Here we list formation energy and volume per atom for 10 crystals of space group Cmc2_1. The calculations used PET-OMat-S+D3(BJ) and were run in UPET 0.3.1.

| crystal | formation energy (eV/atom) | volume per atom (Å³) |
|---|---|---|
| In3BN4 | -0.07 | 12.4 |
| ScIn2N3 | -0.62 | 15.2 |
| ScHS2 | -1.34 | 19.0 |
| Na2Se2S | -0.70 | 22.8 |
| GaIn2P3 | -0.25 | 23.6 |
| Ga4SbAs3 | -0.22 | 24.3 |
| GaIn2As3 | -0.20 | 26.6 |
| CrI2 | -0.60 | 31.8 |
| Ba2CdAs2 | -0.92 | 32.2 |
| In2Te5 | -0.20 | 33.6 |

The formation energy does not follow the volume per atom in any clear way in these data. Among these crystals, the volume per atom of In2Te5 is largest, at 33.6 Å³. The volume per atom of In3BN4 is smallest, at 12.4 Å³.